## Films with (001) faces: calculated electron affinity, minimum direct gap and ionisation energy

Using VASP 6.6.1 with SCAN, we obtained the electron affinity, minimum direct gap and ionisation energy of 15 films with (001) faces, listed below. The crystal structures were relaxed beforehand with PBEsol.

\begin{tabular}{lrrrrr}
\hline
crystal & crystal structure & film & electron affinity (eV) & minimum direct gap (eV) & ionisation energy (eV) \\
\hline
SnO2(001) & – & 8 Å, O at the surface & 6.542 & 1.07 & 7.61 \\
Ti3SeO5(001) & – & 14 Å, Se at the surface & 5.062 & 2.17 & 6.96 \\
Zr3Se2O4(001) & – & 8 Å, Se at the surface & 5.049 & 1.18 & 6.16 \\
SnTe(001) & rock salt & 15.7 Å & 3.843 & 0.20 & 4.04 \\
TiO2(001) & – & 14 Å, O at the surface & 3.825 & 3.16 & 6.90 \\
PbSe(001) & rock salt & 9.2 Å & 3.657 & 0.89 & 4.54 \\
YN(001) & – & 15 Å, Y at the surface & 2.837 & 0.52 & 3.36 \\
ZrO2(001) & I4\_1/amd & 8.0 Å & 2.403 & 3.91 & 6.20 \\
Na2SO4(001) & Fddd & 15.4 Å & 1.831 & 5.58 & 7.40 \\
LaY2N3(001) & – & 15 Å, La at the surface & 1.485 & 0.60 & 2.01 \\
MgO(001) & rock salt & 12.6 Å & 1.238 & 4.26 & 5.50 \\
NaCl(001) & rock salt & 8.4 Å & 1.167 & 5.89 & 7.06 \\
LiBr(001) & rock salt & 10.8 Å & 1.126 & 5.86 & 6.94 \\
NaF(001) & rock salt & 13.9 Å & 0.642 & 6.59 & 7.23 \\
KF(001) & rock salt & 5.3 Å & 0.407 & 5.93 & 6.34 \\
\hline
\end{tabular}

As a general tendency, the electron affinity is smaller in crystals whose minimum direct gap is larger. An exception appears for Ti3SeO5(001) and YN(001), where Ti3SeO5(001) has the larger minimum direct gap (2.17 eV against 0.52 eV) but a larger electron affinity (5.062 eV against 2.837 eV). The 3 crystals that contain selenium have a mean electron affinity of 4.589 eV, compared with 2.279 eV for the rest. The electron affinity is largest for SnO2(001) (6.542 eV) and smallest for KF(001) (0.407 eV).